**Calculated mean nearest-neighbour distance and density of crystals of space group P6/mmm**

For 12 crystals of space group P6/mmm, the mean nearest-neighbour distance and density were calculated with r2SCAN in VASP 6.6.1, and the results are collected in the table. The mean atomic mass follows from the formula alone and does not come from the calculations.

| crystal | mean atomic mass (u) | mean nearest-neighbour distance (Å) | density (g/cm³) |
|---|---|---|---|
| LiHgC12 | 25 | 1.66 | 3.474 |
| YC2 | 38 | 2.11 | 5.716 |
| LuCo6Ge6 | 74 | 2.44 | 9.436 |
| MoP2 | 53 | 2.48 | 6.315 |
| HfGa2 | 106 | 2.55 | 10.270 |
| YSi2 | 48 | 2.59 | 4.203 |
| YP2 | 50 | 2.61 | 4.476 |
| PtGe2 | 113 | 2.69 | 11.151 |
| YGe2 | 78 | 2.74 | 6.032 |
| LaPt5 | 186 | 2.77 | 16.493 |
| YHg2 | 163 | 2.98 | 11.301 |
| BaAu2 | 177 | 3.03 | 10.413 |

Of the crystals in the table, BaAu2 has the largest mean nearest-neighbour distance at 3.03 Å, and LiHgC12 has the smallest, at 1.66 Å. As a rule, the crystals with the higher mean atomic mass are also those whose mean nearest-neighbour distance is larger. The trend does not hold everywhere. Compared with YSi2, LuCo6Ge6 has a higher mean atomic mass (74 u against 48 u), but its mean nearest-neighbour distance is smaller (2.44 Å against 2.59 Å).